Ionisation energy, electron affinity and band gap for a set of films with (11-20) faces

Below are 9 films with (11-20) faces. Their ionisation energy, electron affinity and band gap come from r2SCAN calculations run in VASP. Before these calculations, the structures had been relaxed with PBEsol.

```
crystal          crystal structure             film  ionisation energy (eV)  electron affinity (eV)  band gap (eV)
Mg3TeSeS(11-20)               P3m1            8.5 Å                     6.0                    3.08           2.93
MgHgTeSe(11-20)                R3m            4.4 Å                     5.8                    3.59           2.19
Si2GeSn(11-20)                P3m1  8.1 Å, H-capped                     4.9                    3.28           1.61
In2SbP(11-20)                 P3m1            8.7 Å                     5.2                    3.75           1.41
AgInTe2(11-20)                P3m1            9.1 Å                     5.3                    4.14           1.19
Al2SbP(11-20)                  R3m            8.2 Å                     5.4                    4.24           1.13
LaLuCO(11-20)                  R3m            7.1 Å                     2.7                    1.82           0.86
GaInSbP(11-20)                P3m1            6.3 Å                     5.1                    4.64           0.43
BiSb(11-20)                    R3m           13.3 Å                     4.6                    4.24           0.32
```

On the whole, the ionisation energy rises with the band gap: where the band gap is larger, the ionisation energy tends to be higher too. This does not hold for Si2GeSn(11-20) against Al2SbP(11-20). With 1.61 eV its band gap is larger than the 1.13 eV of Al2SbP(11-20), but its ionisation energy is lower: 4.9 eV compared with 5.4 eV. Split by whether they contain tellurium, the crystals give mean band gaps of 2.10 eV (the 3 that do) and 0.96 eV (the rest).